# Maximum shift of a host atom and gap between filled and empty levels of oxygen vacancies

This table gives maximum shift of a host atom and gap between filled and empty levels for 8 oxygen vacancies. They were computed in VASP at the PBEsol level.

```
crystal     crystal structure                                                                                        defect  max. shift of a host atom (Å)  gap between filled and empty levels (eV)
BaSr2Ti3O9              P-3m1                                                     O vacancy (site 1 of 2), cell of 29 atoms                            0.2                                       0.0
HfGeO4                 I4_1/a                                                                   O vacancy, cell of 23 atoms                            0.3                                       2.9
Sr2ScVO6                 I4/m                                                     O vacancy (6-fold site), cell of 29 atoms                            0.5                                       0.0
Na2LiSbO4               P-6m2            O vacancy (next to 1 Sb), −1% biaxial strain in the (0001) plane, cell of 31 atoms                            0.2                                       0.1
MgZnO2                     Cm  O vacancy (next to 1 Mg and 3 Zn), +3% biaxial strain in the (11-20) plane, cell of 31 atoms                            0.8                                       2.0
Zn2SiO4                 I-42d                                                                   O vacancy, cell of 27 atoms                            0.3                                       2.8
SiSn3O8                  Cmmm                                                    O vacancy (next to 3 Sn), cell of 23 atoms                            0.2                                       1.5
Li2AlFeO4              Pmn2_1                                                     O vacancy (site 1 of 3), cell of 31 atoms                            1.0                                       0.0
```

No clear connection between the maximum shift of a host atom and the gap between filled and empty levels appears in these data.